Table of outward shift of the neighbours, density of states near the Fermi level and maximum shift of a host atom for a set of indium vacancies

The table below lists the outward shift of the neighbours, density of states near the Fermi level and maximum shift of a host atom of 13 indium vacancies, all calculated with PBE in the unnamed code.

| crystal | crystal structure | defect | mean outward shift of neighbours (Å) | DOS within 0.4 eV of the Fermi level (states/eV per atom) | max. shift of a host atom (Å) |
|---|---|---|---|---|---|
| In2CO | R3m | In vacancy (next to 1 C and 3 O), cell of 27 atoms | 0.7 | 0.3 | 1.11 |
| In2AsN | R3m | In vacancy (3-fold site), −2% biaxial strain in the (0001) plane, cell of 27 atoms | 0.4 | 0.2 | 0.43 |
| MnIn2FeO6 | P-6m2 | In vacancy, cell of 29 atoms | 0.3 | 0.2 | 0.38 |
| GaInCuO4 | R3m | In vacancy, cell of 27 atoms | 0.2 | 0.4 | 0.23 |
| In2Ni3S2 | R-3m | In vacancy (6-fold site), cell of 27 atoms | 0.1 | 0.5 | 0.14 |
| KIn9Co2 | P6/mmm | In vacancy (2-fold site), cell of 23 atoms | 0.1 | 0.6 | 0.17 |
| In3Ni2 | P-3m1 | In vacancy (6-fold site), cell of 29 atoms | 0.1 | 0.4 | 0.24 |
| GaInTe2 | P4/mmm | In vacancy, cell of 31 atoms | 0.0 | 0.4 | 0.04 |
| ZrTiInN | P-6m2 | In vacancy (next to 6 In and 6 Ti), cell of 31 atoms | 0.0 | 0.6 | 0.05 |
| Y2InTl5 | I4/mmm | In vacancy, cell of 31 atoms | 0.0 | 0.5 | 0.12 |
| Ta6In5 | P6_3/mmc | In vacancy (next to 9 Ta), cell of 43 atoms | −0.1 | 0.6 | 0.14 |
| Mg3ZnIn2 | P-62m | In vacancy, cell of 35 atoms | −0.1 | 0.4 | 0.14 |
| GaInSbP | R3m | In vacancy, cell of 27 atoms | −0.5 | 0.2 | 0.61 |

- Crystals with a larger maximum shift of a host atom mostly have a lower density of states near the Fermi level, though the trend is not strict.
- Not every crystal fits, though. The In vacancy in KIn9Co2 has a maximum shift of a host atom of 0.17 Å against 0.04 Å for the In vacancy in GaInTe2, but its density of states near the Fermi level, at 0.6 states/eV per atom, is higher than the 0.4 states/eV per atom of the In vacancy in GaInTe2.
- The largest maximum shift of a host atom belongs to the In vacancy in In2CO and the smallest maximum shift of a host atom to the In vacancy in GaInTe2, with 1.11 Å and 0.04 Å respectively.
- For the 3 entries that contain oxygen, the mean maximum shift of a host atom comes to 0.57 Å, while the remaining crystals average 0.21 Å.